**Computed distance to the site's neighbours, maximum gap near the Fermi level and change in volume per atom for selected silicon-doped crystals**

Using VASP 6.6.1 with PBE, the distance to the site's neighbours, maximum gap near the Fermi level and change in volume per atom were calculated for each of 13 silicon-doped crystals, and the table records the results.

\begin{tabular}{lrrrrr}
\hline
crystal & crystal structure & defect & mean distance to neighbours (Å) & max. gap near the Fermi level (eV) & change in volume (\%) \\
\hline
InAlN2 & P3m1 & Si-doped, cell of 36 atoms & 1.7936 & 1.09 & -2.539 \\
GaAlP2 & P3m1 & Si-doped, cell of 36 atoms & 2.3049 & 1.33 & -0.390 \\
GaP & I-4m2 & Si-doped, +1.2\% biaxial strain in the (001) plane, cell of 32 atoms & 2.3109 & 1.30 & -0.375 \\
ScAlIn2N4 & P-42m & Si-doped, cell of 32 atoms & 1.7986 & 1.25 & -0.289 \\
AlGaIn2N4 & P3m1 & Si-doped, cell of 32 atoms & 1.8522 & 0.21 & -0.198 \\
Al5Sb2As2P & Cm & Si-doped, cell of 30 atoms & 2.4467 & 0.83 & -0.125 \\
BP & zinc blende & Si-doped, cell of 54 atoms & 2.0165 & 1.17 & 0.272 \\
InP & I-4m2 & Si-doped, −1.5\% biaxial strain in the (001) plane, cell of 32 atoms & 2.5648 & 0.40 & 0.329 \\
CaCd2P2 & P-3m1 & Si-doped, cell of 30 atoms & 2.8173 & 0.68 & 0.433 \\
AlInSbP & R3m & Si-doped, cell of 28 atoms & 2.5512 & 0.28 & 0.517 \\
AlGa3P4 & P-4m2 & Si-doped, cell of 32 atoms & 2.4143 & 1.28 & 0.550 \\
LiP5 & Pna2\_1 & Si-doped, cell of 24 atoms & 2.3171 & 0.23 & 0.595 \\
Al4GaAsP4 & Cm & Si-doped, cell of 30 atoms & 2.4285 & 1.35 & 0.912 \\
\hline
\end{tabular}

The distance to the site's neighbours did not follow the maximum gap near the Fermi level in any clear way here. Reading down the column, we found the largest maximum gap near the Fermi level for Si-doped Al4GaAsP4 (1.35 eV) and the smallest maximum gap near the Fermi level for Si-doped AlGaIn2N4 (0.21 eV).